### Calculated Poisson's ratio, Young's modulus and electronic permittivity across crystals that contain hydrogen

We compute the Poisson's ratio, Young's modulus and electronic permittivity of 13 crystals that contain hydrogen with PBE, using VASP, and collect the results in the table.

<table>
<tr><th>crystal</th><th>structure</th><th>Poisson's ratio</th><th>Young's modulus (GPa)</th><th>electronic relative permittivity</th></tr>
<tr><td>LiAgH2</td><td>Pmn2_1</td><td>0.29</td><td>57</td><td>6.317</td></tr>
<tr><td>LiH</td><td>rock salt</td><td>0.08</td><td>93</td><td>4.404</td></tr>
<tr><td>NaLiPtH4</td><td>I-4m2</td><td>0.32</td><td>29</td><td>3.885</td></tr>
<tr><td>YGaH2O4</td><td>Pm</td><td>0.34</td><td>110</td><td>3.866</td></tr>
<tr><td>NaLi3H4</td><td>Pmmm</td><td>0.13</td><td>71</td><td>3.826</td></tr>
<tr><td>AlHO2</td><td>Pmn2_1</td><td>0.16</td><td>310</td><td>3.194</td></tr>
<tr><td>RbH</td><td>rock salt</td><td>0.20</td><td>21</td><td>2.796</td></tr>
<tr><td>Cs2SnH6O6</td><td>R-3</td><td>0.39</td><td>13</td><td>2.748</td></tr>
<tr><td>CsSbH2O4</td><td>P2_1</td><td>0.31</td><td>17</td><td>2.649</td></tr>
<tr><td>Li4H3IO3</td><td>P2_1/m</td><td>0.30</td><td>22</td><td>2.607</td></tr>
<tr><td>CsAsH2O4</td><td>P2_1</td><td>0.32</td><td>19</td><td>2.475</td></tr>
<tr><td>AgHF2</td><td>R-3m</td><td>0.44</td><td>14</td><td>2.339</td></tr>
<tr><td>CsRbNa2H4O4</td><td>Cm</td><td>0.30</td><td>12</td><td>2.234</td></tr>
</table>

A higher Young's modulus tends to go with a higher electronic permittivity in this set. An exception is AlHO2, whose Young's modulus of 310 GPa is higher than that of LiAgH2 (57 GPa), while its electronic permittivity, 3.194, is lower than that of LiAgH2, 6.317. At 6.317, the electronic permittivity of LiAgH2 exceeds that of every other crystal here, and at 2.234, the electronic permittivity of CsRbNa2H4O4 falls below all the rest. Averaged over the 5 crystals that contain lithium, the electronic permittivity comes to 4.208, against 2.788 for the rest.